Using MACE at the MACE-MPA-0+D3(BJ) level, the maximum zone-centre phonon frequency without LO shift, lattice parameter c and density were obtained for 7 crystals of space group P3. They are listed below.

```
crystal     max. phonon at Γ, no LO shift (cm⁻¹)  c (Å)  density (g/cm³)
TiSi2CO8                                 1167.08   8.57             2.25
BiSbI3Cl3                                 230.54   6.41             4.52
GaSbI3Cl3                                 287.13   6.41             4.07
Ba2GaIn3O8                                808.44   9.48             5.18
Si2SnCO8                                 1143.59   8.63             2.90
Ba2Sc3GaO8                                863.25   9.14             4.01
SbAsI3Cl3                                 292.98   6.24             3.94
```

The extremes of maximum zone-centre phonon frequency without LO shift are TiSi2CO8 with 1167.08 cm⁻¹ and BiSbI3Cl3 with 230.54 cm⁻¹. Crystals with a higher density mostly have a lower maximum zone-centre phonon frequency without LO shift. Compare Ba2GaIn3O8 with GaSbI3Cl3: the density is 5.18 g/cm³ and 4.07 g/cm³ respectively, so Ba2GaIn3O8 has the higher density, yet its maximum zone-centre phonon frequency without LO shift is higher (808.44 cm⁻¹ against 287.13 cm⁻¹).